Below you find the product of resistivity and mean free path and lattice parameter a of 11 crystals of the Cu3Au type that contain aluminium. None of these values were measured. They were calculated with PBEsol in the unnamed plane-wave code. The mean atomic mass is not a calculated result. It follows directly from the chemical formula.

| crystal | resistivity × mean free path (×10⁻¹⁶ Ω m²) | a (Å) | mean atomic mass (u) |
|---|---|---|---|
| Zr3Al | 14.51 | 4.33 | 75.16 |
| HfAl3 | 8.62 | 4.05 | 64.86 |
| LuAl3 | 12.37 | 4.14 | 63.98 |
| Al3Rh | 12.32 | 3.84 | 45.96 |
| Al3Mo | 8.29 | 3.91 | 44.22 |
| ZrAl3 | 9.47 | 4.07 | 43.04 |
| Ti3Al | 12.56 | 4.00 | 42.65 |
| YAl3 | 14.05 | 4.22 | 42.46 |
| TiAl3 | 9.10 | 3.95 | 32.20 |
| ScAl3 | 13.14 | 4.07 | 31.48 |
| LiAl3 | 8.04 | 4.00 | 21.97 |

The product of resistivity and mean free path is largest for Zr3Al. Its value is 14.51 ×10⁻¹⁶ Ω m². The product of resistivity and mean free path is smallest for LiAl3. Its value is 8.04 ×10⁻¹⁶ Ω m². There is a tendency in the table. Crystals with a larger lattice parameter a generally show a larger product of resistivity and mean free path. It holds for most crystals, but not necessarily for all. Not every crystal follows this trend. Compare LiAl3 with Al3Rh. LiAl3 has the larger lattice parameter a of the two, 4.00 Å against 3.84 Å. Yet its product of resistivity and mean free path is smaller, 8.04 ×10⁻¹⁶ Ω m² against 12.32 ×10⁻¹⁶ Ω m². The series TiAl3 9.10 ×10⁻¹⁶ Ω m², ZrAl3 9.47 ×10⁻¹⁶ Ω m², HfAl3 8.62 ×10⁻¹⁶ Ω m² shows no steady trend. Going down the group, the product of resistivity and mean free path changes direction along the way.